**Crystals of space group P4/nmm that contain germanium and their densities of states near the Fermi level**

The table below lists the densities of states near the Fermi level of 9 crystals of space group P4/nmm that contain germanium, as calculated with PBE in SIESTA. All calculations start from geometries that had been relaxed with PBEsol. Mean atomic masses are fixed by the chemical formula and therefore require no calculation.

```
crystal   DOS within 0.2 eV of the Fermi level (states/eV per atom)  mean atomic mass (u)
PdIrGe                                                        0.672                 123.8
PdRuGe                                                        1.238                  93.4
PdMoGe                                                        0.630                  91.7
NiPdGe                                                        0.166                  79.2
PdSiGe                                                        0.455                  69.0
Cu2Ge                                                         0.353                  66.6
MnAlGe                                                        0.538                  51.5
MgMnGe                                                        0.529                  50.6
CaBe2Ge2                                                      0.161                  40.7
```

The density of states near the Fermi level ranges from 0.161 states/eV per atom for CaBe2Ge2 to 1.238 states/eV per atom for PdRuGe. As a rule, those crystals whose mean atomic mass is higher also have a density of states near the Fermi level that is higher. An exception is NiPdGe compared with MnAlGe. Its mean atomic mass is higher: 79.2 u versus 51.5 u. Its density of states near the Fermi level is lower: 0.166 states/eV per atom versus 0.538 states/eV per atom. A similar mean atomic mass does not imply a similar density of states near the Fermi level: PdRuGe and PdMoGe have mean atomic masses of 93.4 u and 91.7 u but densities of states near the Fermi level of 1.238 states/eV per atom and 0.630 states/eV per atom.